Density and minimum optical phonon frequency for a set of crystals of space group F-43m that contain tin

We calculated density and minimum optical phonon frequency for 15 crystals of space group F-43m that contain tin. The method was PBEsol, and the program was VASP 6.6.1. The mean atomic mass is not a result of the calculations. It follows from the formula.

| crystal | density (g/cm³) | min. optical phonon at Γ (cm⁻¹) | mean atomic mass (u) |
|---|---|---|---|
| Mg4ZrSnO8 | 4.54 | 150.13 | 31.08 |
| CaLiNbSnO6 | 4.69 | −209.31 | 35.46 |
| GeSnO4 | 2.87 | −136.43 | 42.56 |
| Li2CuSn | 5.43 | 142.97 | 49.03 |
| Li2AgSn | 5.87 | 127.42 | 60.12 |
| HfSnO4 | 3.41 | 20.70 | 60.20 |
| CaLiSn2 | 4.66 | 67.30 | 71.11 |
| Cu4AgSn | 9.54 | 69.09 | 80.13 |
| InCu4Sn | 9.09 | 50.64 | 81.29 |
| Li2AuSn | 8.21 | 116.35 | 82.39 |
| Na2HgSn | 6.50 | 75.97 | 91.32 |
| Cu4AuSn | 11.32 | 53.35 | 94.98 |
| Cd2AgSn | 8.71 | 57.26 | 112.85 |
| Ag2HgSn | 10.98 | 66.51 | 133.76 |
| ZnPt2Sn | 14.63 | 92.89 | 143.56 |

The minimum optical phonon frequency and the density show no clear relation in this table. Consider CaLiSn2 and Ag2HgSn. Their minimum optical phonon frequency is almost equal, at 67.30 cm⁻¹ and 66.51 cm⁻¹. Their density is not, at 4.66 g/cm³ and 10.98 g/cm³.

Imaginary phonon frequencies appear in the table with a negative sign. Where they occur, the structure is not stable in its present form.